**Screening of crystals that contain lead by band gaps**

For this screening we calculated the band gaps of 6 crystals that contain lead using HLE16 as implemented in VASP 6.6.1, and the results are collected in the table. All calculations start from structures relaxed earlier with HSE06. The mean atomic mass in the table is not a calculated result but follows directly from each formula.

```
crystal     structure  band gap (eV)  mean atomic mass (u)
Pb4TeSeS2        P2/m          1.306                137.44
Pb8TeSe3S4         Pm          1.421                134.40
Pb2TeS           R-3m          1.454                143.51
Pb2SeS           R-3m          1.504                131.36
BaTi2PbO6        Pmm2          2.203                 53.63
GePb3O4          I4mm          2.437                 94.78
```

Crystals with a higher mean atomic mass mostly have a smaller band gap, though the trend is not strict. Compare Pb2TeS with Pb4TeSeS2: the mean atomic mass is higher for Pb2TeS (143.51 u against 137.44 u), while the band gap is larger (1.454 eV against 1.306 eV). Averaged over the 3 crystals that contain tellurium, the band gap is 1.394 eV. For the others it is 2.048 eV.